We compute the mean nearest-neighbour distance and density of 13 crystals that contain titanium with MACE-MPA-0, using MACE 0.3.16, and collect the results in the table below. We derive the mean atomic mass from each formula, independently of the calculations.

| crystal | mean nearest-neighbour distance (Å) | mean atomic mass (u) | density (g/cm³) |
|---|---|---|---|
| BaTiSi3O9 (P-6c2) | 1.7407 | 29.53 | 3.535 |
| Li8TiSnO8 (Amm2) | 1.9338 | 19.45 | 3.021 |
| Ti2NbMoO8 (C222) | 1.9955 | 34.38 | 4.397 |
| Hf2TiSnO8 (P2) | 2.0181 | 54.30 | 6.637 |
| ZrTi2N3 (I4/mmm) | 2.0901 | 38.16 | 5.944 |
| TiTaN (Cmmm) | 2.0901 | 80.94 | 10.343 |
| Ti3Nb5N8 (P2/m) | 2.1431 | 45.01 | 7.187 |
| Hf2TiVN4 (Cmmm) | 2.1904 | 63.98 | 9.992 |
| TiCoMo (Ima2) | 2.4794 | 67.58 | 7.954 |
| TiAl3Ru4 (Im-3m) | 2.6255 | 66.64 | 7.943 |
| TiMo (P4/mmm) | 2.6274 | 71.91 | 7.484 |
| TiSn3Te4S4 (C2/m) | 2.6472 | 86.89 | 5.069 |
| ZrTiSi2Ge2 (P2) | 2.6604 | 56.75 | 5.839 |

The mean nearest-neighbour distance ranges from 1.7407 Å for BaTiSi3O9 to 2.6604 Å for ZrTiSi2Ge2. The mean nearest-neighbour distance and the mean atomic mass follow a common trend: where the mean nearest-neighbour distance is larger, the mean atomic mass is usually higher too. One exception is ZrTiSi2Ge2: its mean nearest-neighbour distance is larger than that of TiTaN (2.6604 Å against 2.0901 Å), yet its mean atomic mass is lower (56.75 u against 80.94 u). TiSn3Te4S4 and ZrTiSi2Ge2 show that a similar mean nearest-neighbour distance (2.6472 Å, 2.6604 Å) does not imply a similar mean atomic mass (86.89 u, 56.75 u).